**Sheets that contain tellurium and their energy above the bulk, minimum direct gap and ionisation energy**

Listed here are 6 sheets that contain tellurium together with their energy above the bulk, minimum direct gap and ionisation energy. The calculations used PBE+D3(BJ) as implemented in ABINIT.

```
crystal	form	energy above the bulk (J/m²)	minimum direct gap (eV)	ionisation energy (eV)
Bi2Te3	single layer	0.462	1.296	5.36
Sb2Te2Se	2 layers	0.456	0.441	4.73
Li2TeO3	single layer	0.443	4.095	5.42
Bi2TeSe2	2 layers	0.419	0.725	5.50
GaGeTe	2 layers	0.331	0.588	4.69
InTe	3 layers	0.303	0.825	4.89
```

Of all entries, Bi2Te3 has the highest energy above the bulk (0.462 J/m²) and InTe the lowest (0.303 J/m²). Across these crystals, knowing the energy above the bulk says little about the ionisation energy.